# Point defects in crystals that contain silicon: distance to the site's neighbours, maximum gap near the Fermi level and change in volume per atom

The table lists 8 point defects in crystals that contain silicon with their distance to the site's neighbours, maximum gap near the Fermi level and change in volume per atom. I calculated all values with PBE in the unnamed plane-wave code.

```
crystal     crystal structure                      defect  mean distance to neighbours (Å)  max. gap near the Fermi level (eV)  change in volume (%)
SiSn3C4                  Amm2                     16.7% B                             1.85                                 0.9                 -1.06
SiC                  wurtzite                     4.17% P                             1.83                                 2.2                 -0.49
Si4SnC5                 I-4m2  Sb-doped, cell of 50 atoms                             2.11                                 1.1                 -0.12
Si7Ge                   P-43m                    12.5% Ga                             2.40                                 0.4                  0.04
SiSn                      R3m  Ge-doped, cell of 30 atoms                             2.67                                 0.2                  0.45
ScInSiGeO7                 P1   N-doped, cell of 33 atoms                             1.82                                 1.7                  0.88
Si3Se2O4                   C2  Ge-doped, cell of 27 atoms                             1.81                                 1.6                  0.92
SiO2                       P1  Ga-doped, cell of 24 atoms                             1.84                                 5.1                  2.35
```

I see a tendency for a larger distance to the site's neighbours to go with a smaller maximum gap near the Fermi level. It is not without exceptions. Compare Ga-doped SiO2 with Ge-doped Si3Se2O4: Ga-doped SiO2 has the larger distance to the site's neighbours (1.84 Å versus 1.81 Å), but a maximum gap near the Fermi level (5.1 eV) that is larger than that of Ge-doped Si3Se2O4 (1.6 eV).